Comparing Poisson's ratio, elastic constant C12, formation energy and effective hole mass across crystals that contain boron

All of the numbers in the following table come from calculations with PBEsol, run in Quantum ESPRESSO 7.5. They give the Poisson's ratio, elastic constant C12, formation energy and effective hole mass of 8 crystals that contain boron.

```json
[
  {"crystal": "ScB3N4", "structure": "P-43m", "Poisson's ratio": 0.38, "C12 (GPa)": 206, "formation energy (eV/atom)": -0.80, "hole mass (mₑ)": 1.589},
  {"crystal": "AlGaB2N4", "structure": "R3m", "Poisson's ratio": 0.27, "C12 (GPa)": 172, "formation energy (eV/atom)": -0.83, "hole mass (mₑ)": 0.635},
  {"crystal": "InB2N3", "structure": "P3m1", "Poisson's ratio": 0.29, "C12 (GPa)": 167, "formation energy (eV/atom)": -0.24, "hole mass (mₑ)": 0.523},
  {"crystal": "ZrBN2Cl", "structure": "I-4m2", "Poisson's ratio": 0.39, "C12 (GPa)": 129, "formation energy (eV/atom)": -1.23, "hole mass (mₑ)": 1.056},
  {"crystal": "Ba2CaB2O6", "structure": "R-3m", "Poisson's ratio": 0.40, "C12 (GPa)": 115, "formation energy (eV/atom)": -2.93, "hole mass (mₑ)": 1.487},
  {"crystal": "InB3P4", "structure": "I-42m", "Poisson's ratio": 0.21, "C12 (GPa)": 80, "formation energy (eV/atom)": -0.10, "hole mass (mₑ)": 0.253},
  {"crystal": "GaBSbP", "structure": "P3m1", "Poisson's ratio": 0.21, "C12 (GPa)": 49, "formation energy (eV/atom)": -0.02, "hole mass (mₑ)": 0.235},
  {"crystal": "GaBSbAs", "structure": "R3m", "Poisson's ratio": 0.22, "C12 (GPa)": 42, "formation energy (eV/atom)": 0.07, "hole mass (mₑ)": 0.149}
]
```

As a rule of thumb for this table, a higher Poisson's ratio mostly comes with a lower formation energy, even if not every pair of crystals follows it. Not every pair follows the trend, however. GaBSbAs has a higher Poisson's ratio than InB3P4, with 0.22 compared with 0.21, but its formation energy of 0.07 eV/atom is higher than the −0.10 eV/atom of InB3P4. If we separate the crystals that contain gallium from the others, we find a mean Poisson's ratio of 0.23 for these 3 and 0.33 for the remaining ones.